## Crystals that contain indium: calculated Young's modulus and elastic constant C11

For 13 crystals that contain indium, we calculated the Young's modulus and elastic constant C11 with r2SCAN, using GPAW 26.7.0, and collect the results in the following table. No calculation is needed for the mean atomic mass, which follows from the formula.

```
crystal	structure	Young's modulus (GPa)	mean atomic mass (u)	C11 (GPa)
AlGaInAs3	P3m1	97	72.7	126
AlIn2As3	P3m1	85	80.2	114
AlGaInSb3	P3m1	73	96.1	94
Ga2InSb3	P3m1	71	103.3	90
In4SbAs3	P-43m	67	100.7	77
LiInSn	half-Heusler	67	80.2	69
Mg2InCuS4	I-42m	61	44.4	84
YIn	CsCl type	61	101.9	71
LaIn	CsCl type	58	126.9	64
InSb	wurtzite	57	118.3	75
ZnIn2Se4	P-42m	55	87.3	58
Li2InAg	Heusler	49	59.1	48
InTlTe2	I4/mcm	34	143.6	35
```

Among the crystals in the table, AlGaInAs3 has the highest elastic constant C11 (126 GPa) and InTlTe2 has the lowest elastic constant C11 (35 GPa). In most cases, a higher Young's modulus goes together with a higher elastic constant C11.

The trend does not hold for LiInSn and Mg2InCuS4. Although LiInSn has the higher Young's modulus of the two (67 GPa against 61 GPa), its elastic constant C11 is lower than that of Mg2InCuS4 (69 GPa against 84 GPa). For the 3 crystals that contain aluminium, the mean elastic constant C11 comes to 111 GPa. The other crystals give a mean of 67 GPa.